We report the elastic constant C33, elastic constant C13 and effective electron mass of 9 crystals of three elements. The values were obtained from PBEsol calculations in CP2K 2026.2.

| crystal | C33 (GPa) | C13 (GPa) | electron mass (mₑ) |
|---|---|---|---|
| TiSiC2 (P3m1) | 196.30 | 134 | 0.26 |
| ScInN2 (P4/mmm) | 308.21 | 126 | 0.10 |
| ScInN2 (R-3m) | 349.52 | 99 | 0.68 |
| Al4SbAs3 (I-42m) | 95.52 | 47 | 0.16 |
| GaAlAs2 (R3m) | 140.56 | 32 | 0.05 |
| Al3SbAs2 (P3m1) | 121.34 | 32 | 0.09 |
| CdPbSe2 (P3m1) | 58.25 | 30 | 0.32 |
| KYS2 (R-3m) | 77.30 | 25 | 0.53 |
| Tl3IBr2 (P-6m2) | 33.93 | 18 | 0.22 |

Of all crystals listed, ScInN2 (R-3m) has the largest effective electron mass (0.68 mₑ), while GaAlAs2 has the smallest effective electron mass (0.05 mₑ). For these crystals, knowing the effective electron mass says little about the elastic constant C13. Separating the 3 crystals that contain arsenic from the rest gives mean effective electron mass values of 0.10 mₑ and 0.35 mₑ, respectively.